**Table of band gap, net spin moment per atom, formation energy and density for crystals that contain sulfur**

Each of the 6 crystals that contain sulfur in this table comes with its band gap, net spin moment per atom, formation energy and density, as calculated with PBE in the unnamed plane-wave code.

```
crystal              band gap (eV)  net moment per atom (μB)  formation energy (eV/atom)  density (g/cm³)
RbKHo2S4 (C2/m)              0.408                     1.000                     -1.8099              4.5
SrVS3 (P6_3/mmc)             0.000                     0.148                     -1.2858              3.7
HfTi2VS8 (Pmmm)              0.000                     0.077                     -1.0991              4.0
NiCu2S3 (P-6m2)              0.000                     0.057                     -0.1877              4.7
MnCdCu4Sn2S8 (Amm2)          0.000                     0.311                     -0.4182              4.5
V2Te2S (P-6m2)               0.000                     0.000                     -0.4123              5.8
```

Of all the crystals here, NiCu2S3 has the highest formation energy (-0.1877 eV/atom) and RbKHo2S4 the lowest (-1.8099 eV/atom). Crystals with a higher formation energy tend to have a smaller net spin moment per atom, though not in every case. Not every crystal fits. NiCu2S3 has a formation energy of -0.1877 eV/atom and V2Te2S one of -0.4123 eV/atom, so the formation energy of NiCu2S3 is higher. Yet the net spin moment per atom of NiCu2S3 is larger: 0.057 μB against 0.000 μB.

Band gaps calculated with PBE usually come out smaller than measured ones.